### A survey of crystals that contain lead by calculated effective electron mass and mean nearest-neighbour distance

In what follows, 8 crystals that contain lead are compared by their effective electron mass and mean nearest-neighbour distance, all calculated with r2SCAN+rVV10 in the unnamed plane-wave code.

| crystal | structure | electron mass (mₑ) | mean nearest-neighbour distance (Å) |
|---|---|---|---|
| CuPb2TeO6 | I4/m | 1.4 | 2.08 |
| ZnPb2F6 | I4/mmm | 0.8 | 2.20 |
| SrMgNb2Pb2O9 | P-3m1 | 0.7 | 2.13 |
| MgPbO2 | P4mm | 0.4 | 2.13 |
| Ba2ZrPbO6 | Fm-3m | 0.4 | 2.27 |
| Zr2SnPbO6 | Pmm2 | 0.4 | 2.11 |
| Lu2Pb2O7 | C2/m | 0.3 | 2.07 |
| PbS | rock salt | 0.2 | 2.97 |

Here the effective electron mass and the mean nearest-neighbour distance appear to vary independently of each other. Of the crystals listed, PbS has the largest mean nearest-neighbour distance, 2.97 Å, and Lu2Pb2O7 the smallest, 2.07 Å.